# Films with (010) faces that contain oxygen: calculated band gap, mean nearest-neighbour distance and ionisation energy

We calculated the band gap, mean nearest-neighbour distance and ionisation energy of 14 films with (010) faces that contain oxygen with PBEsol, using Quantum ESPRESSO, and the results are collected in the following table.

| crystal | crystal structure | film | band gap (eV) | mean nearest-neighbour distance (Å) | ionisation energy (eV) |
|---|---|---|---|---|---|
| ZrTiO4(010) | P2/c | 5.1 Å | 3.7 | 1.882 | 8.058 |
| SiO2(010) | Pna2_1 | 10.6 Å | 3.7 | 1.596 | 8.008 |
| TiO2(010) | Pnma | 7.5 Å | 3.3 | 1.810 | 7.755 |
| YNbO4(010) | C2/c | 5.5 Å | 4.0 | 1.905 | 7.115 |
| HfTiO4(010) | P2_12_12 | 10.2 Å | 2.9 | 1.890 | 6.779 |
| SiGeO4(010) | Pc | 15.3 Å | 1.6 | 1.645 | 6.760 |
| PbSO3(010) | P2_1/m | 10.6 Å | 3.1 | 1.726 | 6.133 |
| La2MgTiO6(010) | P2_1/c | 11.1 Å | 2.9 | 2.024 | 5.786 |
| TlSn2SbO6(010) | Amm2 | 5.8 Å | 2.7 | 2.020 | 5.654 |
| NaLiAl2O4(010) | C2/m | 7.1 Å | 3.1 | 1.906 | 5.310 |
| Ba2LaTaO6(010) | C2/m | 12.1 Å | 2.5 | 2.146 | 4.978 |
| Ti2N2O(010) | Cmc2_1 | 9.0 Å | 2.1 | 1.810 | 4.723 |
| AgBiO2(010) | C2/m | 8.8 Å | 1.2 | 2.063 | 4.626 |
| La3YO6(010) | Cm | 3.9 Å | 2.9 | 2.216 | 4.288 |

As a rule, though not without exceptions, crystals whose mean nearest-neighbour distance is larger have a lower ionisation energy. Not all crystals follow this pattern. The mean nearest-neighbour distance is larger for ZrTiO4(010) (1.882 Å) than for SiGeO4(010) (1.645 Å), whereas the ionisation energy of ZrTiO4(010) (8.058 eV) is higher than that of SiGeO4(010) (6.760 eV). The mean nearest-neighbour distance ranges from 1.596 Å for SiO2(010) to 2.216 Å for La3YO6(010). Although ZrTiO4(010) and NaLiAl2O4(010) have nearly the same mean nearest-neighbour distance (1.882 Å and 1.906 Å), their ionisation energy differs markedly (8.058 eV and 5.310 eV).